Lattice parameter a, lattice parameter b, minimum direct gap and formation energy of crystals of space group Pmmm that contain hydrogen

This table contains calculated values of the lattice parameter a, lattice parameter b, minimum direct gap and formation energy for 7 crystals of space group Pmmm that contain hydrogen. The calculations were made with LDA in SIESTA 5.4.2.

<table>
<tr><th>crystal</th><th>a (Å)</th><th>b (Å)</th><th>minimum direct gap (eV)</th><th>formation energy (eV/atom)</th></tr>
<tr><td>RbMgHBr2</td><td>3.8286</td><td>3.9821</td><td>3.902</td><td>−1.5021</td></tr>
<tr><td>KMgHBr2</td><td>3.7763</td><td>3.8856</td><td>4.343</td><td>−1.4944</td></tr>
<tr><td>NaZnHCl2</td><td>3.3658</td><td>3.4717</td><td>3.296</td><td>−1.1791</td></tr>
<tr><td>NaZnHBr2</td><td>3.4793</td><td>3.6805</td><td>2.313</td><td>−1.0277</td></tr>
<tr><td>NaZnHI2</td><td>3.6873</td><td>3.9813</td><td>1.030</td><td>−0.7872</td></tr>
<tr><td>MgAgHBr2</td><td>3.5639</td><td>3.5741</td><td>2.309</td><td>−0.7536</td></tr>
<tr><td>NaLi3H4</td><td>2.9190</td><td>4.1803</td><td>3.148</td><td>−0.4948</td></tr>
</table>

The formation energy mostly decreases as the lattice parameter a increases. An exception is NaZnHI2: its lattice parameter a is larger than that of NaZnHCl2 (3.6873 Å against 3.3658 Å), yet its formation energy is higher (−0.7872 eV/atom against −1.1791 eV/atom).